**Calculated lattice parameter c, density and maximum zone-centre phonon frequency without LO shift of crystals of space group I-42m**

We calculate the lattice parameter c, density and maximum zone-centre phonon frequency without LO shift of 6 crystals of space group I-42m with N12, using VASP, and collect the results in the table below.

| crystal | c (Å) | density (g/cm³) | max. phonon at Γ, no LO shift (cm⁻¹) |
|---|---|---|---|
| MgAu2GeSe4 | 11.7798 | 6.62 | 268 |
| MgCu2GeSe4 | 11.0394 | 5.01 | 285 |
| AlCd2AuSe4 | 11.6569 | 6.08 | 339 |
| AlCd2AgSe4 | 11.5561 | 5.33 | 343 |
| Cu2ZnSnS4 | 10.8038 | 4.68 | 351 |
| LiAlCd2Se4 | 11.3868 | 4.67 | 354 |

The lattice parameter c is largest for MgAu2GeSe4, at 11.7798 Å, and smallest for Cu2ZnSnS4, at 10.8038 Å. Crystals with a higher density mostly have a larger lattice parameter c as well. A comparison of MgCu2GeSe4 and LiAlCd2Se4 runs against this tendency. MgCu2GeSe4 has the higher density of the two (5.01 g/cm³ against 4.67 g/cm³), while its lattice parameter c (11.0394 Å) is smaller than that of LiAlCd2Se4 (11.3868 Å). Grouping the 3 crystals that contain cadmium gives a mean lattice parameter c of 11.5333 Å. Outside this group the mean is 11.2077 Å. These results say nothing about whether all the crystals can be made. Some of them have never left the page.